We calculated the distance to the site's neighbours and change in volume per atom of 9 point defects in crystals that contain selenium with PET-OMAD-S+D3(BJ) in UPET. The table reports the results.

\begin{tabular}{lrrrr}
\hline
crystal & crystal structure & defect & mean distance to neighbours (Å) & change in volume (\%) \\
\hline
WSeS & P-6m2 & Mo-doped, cell of 24 atoms & 2.3984 & -0.211 \\
Zn3Cd2Se4S & R3m & Mg-doped, cell of 40 atoms & 2.4465 & -0.462 \\
BiSbTeSe2 & P2/m & 6.25\% P & 2.6766 & -1.017 \\
Mg2SeS & R3m & Br-doped, cell of 32 atoms & 2.6891 & 1.004 \\
MgSnSeS & R3m & Cu-doped, cell of 28 atoms & 2.7087 & -1.450 \\
WSe2 & Pmn2\_1 & 12.5\% Sb & 2.8013 & 1.329 \\
Sb2Se3 & R-3m & As-doped, cell of 35 atoms & 2.8511 & -0.796 \\
Bi4Se3 & R-3m & Sb-doped, cell of 28 atoms & 2.8909 & -0.568 \\
Sb2Te2Se & R-3m & Bi-doped, −0.8\% biaxial strain in the (0001) plane, cell of 35 atoms & 3.0341 & 0.455 \\
\hline
\end{tabular}

Of all crystals in the table, WSe2 with 12.5% Sb has the largest change in volume per atom, at 1.329 %. The smallest change in volume per atom belongs to Cu-doped MgSnSeS, at -1.450 %. Sorting the crystals by change in volume per atom leaves their distances to the site's neighbours without a recognizable pattern.